Ionisation energy, electron affinity and minimum direct gap across films that contain chlorine

For each of 12 films that contain chlorine, we calculated the ionisation energy, electron affinity and minimum direct gap with HSE06@PBE, using GPAW 26.7.0. The structures were not relaxed with the method used for these calculations. They come from an earlier relaxation with PBEsol.

```
crystal             crystal structure                     film  ionisation energy (eV)  electron affinity (eV)  minimum direct gap (eV)
LiCl(001)                   rock salt                   15.4 Å                   8.022                    0.90                     7.14
SrCl2(111)                   fluorite                   16.0 Å                   8.222                    1.61                     6.92
CsSrCl3(110)                     Cmcm                   12.4 Å                   7.697                    1.62                     6.07
BaCl2(10-10)                        –  14 Å, Cl at the surface                   7.831                    1.79                     6.04
Li5BrCl4(010)                    Immm                    5.1 Å                   7.118                    1.16                     5.96
RbK5Cl6(010)                     C2/m                    6.7 Å                   6.705                    1.35                     5.36
Cs2BrCl(11-20)                   R-3m                    5.0 Å                   6.399                    1.13                     5.27
Cs5RbCl6(10-10)                 P-3m1                    4.2 Å                   5.924                    1.14                     4.79
BaHCl(100)                     P4/nmm                    6.5 Å                   5.182                    1.03                     4.54
NaAgCl2(110)                   P4/mmm                   11.0 Å                   6.207                    3.20                     4.27
Rb4HCl3(110)                   P4/mmm                    9.7 Å                   4.589                    0.80                     4.03
Al2Ga2AsP2Cl3(100)                  –  10 Å, As at the surface                   5.754                    3.73                     2.26
```

LiCl(001) has the largest minimum direct gap in the set, at 7.14 eV, while the smallest minimum direct gap belongs to Al2Ga2AsP2Cl3(100), at 2.26 eV. Sorting the table by ionisation energy shows the minimum direct gap mostly increasing along with it. The trend has exceptions. SrCl2(111) has a higher ionisation energy than LiCl(001) (8.222 eV against 8.022 eV), yet its minimum direct gap, 6.92 eV, is smaller than that of LiCl(001), 7.14 eV.